# Band gaps for a set of crystals of two elements

For 9 crystals of two elements, we calculated the band gaps with HSE06@PBE in GPAW, and the results are collected in the table below. For the geometries, we relied on an earlier relaxation with r2SCAN+rVV10. From the formula alone, the mean atomic mass is fixed, so it is not a computed result.

| crystal | band gap (eV) | mean atomic mass (u) |
|---|---|---|
| TlI (rock salt) | 2.47 | 165.64 |
| MoTe2 (R3m) | 1.18 | 117.05 |
| SnCl2 (fluorite) | 3.52 | 63.20 |
| MgI2 (CdI2 type) | 4.45 | 92.70 |
| TlI (CsCl type) | 2.13 | 165.64 |
| MgO (rock salt) | 6.72 | 20.15 |
| ZrI2 (Pmn2_1) | 0.65 | 115.01 |
| PbO (P4/nmm) | 2.51 | 111.60 |
| PbS (rock salt) | 0.77 | 119.63 |

There is a clear tendency for the mean atomic mass to be lower in crystals whose band gap is larger. One departure from this trend involves TlI (rock salt) and ZrI2: although the band gap of TlI (rock salt) is larger (2.47 eV versus 0.65 eV), its mean atomic mass, 165.64 u, is higher than that of ZrI2, 115.01 u.